## Crystals that contain aluminium: bulk modulus, density and formation energy

We take 8 crystals that contain aluminium and compare their bulk modulus, density and formation energy, calculated with MACE-MPA-0+D3(BJ) using MACE 0.3.16. Unlike the other columns, the mean atomic mass is fixed by the formula rather than calculated.

<table>
<tr><th>crystal</th><th>structure</th><th>mean atomic mass (u)</th><th>bulk modulus (GPa)</th><th>density (g/cm³)</th><th>formation energy (eV/atom)</th></tr>
<tr><td>LaAlAg2O4</td><td>C2/m</td><td>56</td><td>113.09</td><td>6.26</td><td>−2.06</td></tr>
<tr><td>LaLuAl2O6</td><td>P-3m1</td><td>46</td><td>157.77</td><td>6.30</td><td>−3.41</td></tr>
<tr><td>Al3Ga5Se8</td><td>P3m1</td><td>66</td><td>36.77</td><td>4.45</td><td>−0.64</td></tr>
<tr><td>AlInCu2O4</td><td>C2/m</td><td>42</td><td>147.42</td><td>5.75</td><td>−1.69</td></tr>
<tr><td>Al2TeO6</td><td>P-42_1m</td><td>31</td><td>197.47</td><td>5.06</td><td>−2.23</td></tr>
<tr><td>Al2Ge4O11</td><td>P-1</td><td>31</td><td>46.87</td><td>3.63</td><td>−2.21</td></tr>
<tr><td>LuAl3O6</td><td>Cm</td><td>35</td><td>165.98</td><td>5.41</td><td>−3.33</td></tr>
<tr><td>Al3InHg2Te8</td><td>C2</td><td>116</td><td>33.60</td><td>5.82</td><td>−0.30</td></tr>
</table>

Looking at bulk modulus, the range runs from 33.60 GPa for Al3InHg2Te8 up to 197.47 GPa for Al2TeO6. Crystals with a higher formation energy tend to have a lower bulk modulus, though not in every case. Take AlInCu2O4 and Al2Ge4O11: the formation energy is higher for AlInCu2O4 (−1.69 eV/atom against −2.21 eV/atom), but the bulk modulus is higher (147.42 GPa against 46.87 GPa). Compare Al2TeO6 and Al2Ge4O11: the formation energy is almost equal (−2.23 eV/atom against −2.21 eV/atom), the bulk modulus is not (197.47 GPa against 46.87 GPa).